## Point defects in crystals that contain palladium compared by density of states near the Fermi level and outward shift of the neighbours

Unnamed-code calculations at the PBE level gave the density of states near the Fermi level and outward shift of the neighbours of 15 point defects in crystals that contain palladium shown in the table.

| crystal | crystal structure | defect | DOS within 0.4 eV of the Fermi level (states/eV per atom) | mean outward shift of neighbours (Å) |
|---|---|---|---|---|
| NiPdSi | P-62m | Pd-on-Ni antisite, cell of 27 atoms | 0.25 | 0.068 |
| Pd3PtSiGe3 | Pm | Si vacancy, cell of 31 atoms | 0.29 | 0.090 |
| Ni3PdSi4 | P2_1/m | Ni vacancy (site 1 of 3), cell of 31 atoms | 0.31 | −0.054 |
| Pd3PtGe4 | Pm | Ge-on-Pt antisite, cell of 32 atoms | 0.34 | 0.052 |
| Zn2Cd4PdPt | Pmm2 | Zn vacancy (next to 8 Cd, 2 Pd and 2 Zn), cell of 31 atoms | 0.35 | −0.039 |
| Li3Al2Pd3 | Pmm2 | Al vacancy (site 1 of 2), cell of 31 atoms | 0.38 | −0.040 |
| MnZnPd4 | P2_1/m | Zn-on-Pd antisite (next to 1 Mn, 8 Pd and 4 Zn), cell of 24 atoms | 0.40 | −0.009 |
| Pd3Pb2As | R-3m | Pb-on-Pd antisite, cell of 24 atoms | 0.41 | 0.110 |
| TiCoPd3Si10 | R3m | Si vacancy (site 5 of 10), cell of 44 atoms | 0.42 | −0.050 |
| AuPdSn8 | C222 | Sn vacancy (site 1 of 2), cell of 29 atoms | 0.45 | 0.102 |
| BaSrPd4As4 | C2/m | As vacancy (site 1 of 2), cell of 29 atoms | 0.47 | 0.423 |
| Cd2PdPt | C2/m | Cd vacancy, cell of 35 atoms | 0.48 | −0.075 |
| CoPdO2 | R-3m | Co vacancy, cell of 27 atoms | 0.53 | 0.112 |
| NiPd2IrGe2 | P2_1/m | Pd-on-Ge antisite (next to 3 Ir, 1 Ni and 5 Pd), cell of 24 atoms | 0.56 | 0.073 |
| HfPdBi | I4mm | Hf-on-Bi antisite, cell of 27 atoms | 0.62 | −0.083 |

The largest outward shift of the neighbours in the table is that of the As vacancy in BaSrPd4As4, 0.423 Å, and the smallest is that of the Hf-on-Bi antisite in HfPdBi, −0.083 Å. Comparing the outward shift of the neighbours with the density of states near the Fermi level for these crystals gives no clear relation.